This table covers 16 crystals that contain barium. The columns give band gaps, calculated with HSE06@PBE in GPAW. The crystal structures were relaxed beforehand with PBEsol, a different method. Unlike the other values, the mean atomic mass is fixed by the formula.

| crystal | mean atomic mass (u) | band gap (eV) |
|---|---|---|
| BaMg2F6 (P-3m1) | 33.3 | 7.96 |
| BaSnP2O8 (P-3m1) | 37.2 | 5.35 |
| BaCaZr2O6 (Pmm2) | 45.6 | 5.17 |
| BaH2 (Pnma) | 46.4 | 3.65 |
| BaCa2S3 (P-3m1) | 52.3 | 3.02 |
| BaPS3 (P2_1/c) | 52.9 | 4.22 |
| BaCdCl2F2 (R-3m) | 59.8 | 5.34 |
| Ba2LuSbO6 (Fm-3m) | 66.7 | 5.41 |
| Ba2ZrHfAg4O8 (P-1) | 69.0 | 3.33 |
| Ba2LaTaO6 (C2/m) | 69.1 | 5.39 |
| Ba3SrTaNbS9 (P3m1) | 70.8 | 1.48 |
| Ba2WPbO6 (I4/m) | 76.2 | 3.17 |
| BaSeS (Cc) | 82.8 | 1.88 |
| BaHfN2 (R3m) | 86.0 | 2.73 |
| Ba2LaAg5Te6 (C2/m) | 122.8 | 1.54 |
| Ba3Te2Se (P-6m2) | 124.4 | 2.50 |

Crystals with a higher mean atomic mass mostly have a smaller band gap. Ba2LaTaO6 and BaH2 break the trend. The mean atomic mass is higher for Ba2LaTaO6 (69.1 u) than for BaH2 (46.4 u). The band gap is larger for Ba2LaTaO6 (5.39 eV) than for BaH2 (3.65 eV).

For the 4 crystals that contain sulfur, the band gap averages 2.65 eV. For the remaining crystals it averages 4.29 eV. The band gap is largest for BaMg2F6 (7.96 eV) and smallest for Ba3SrTaNbS9 (1.48 eV).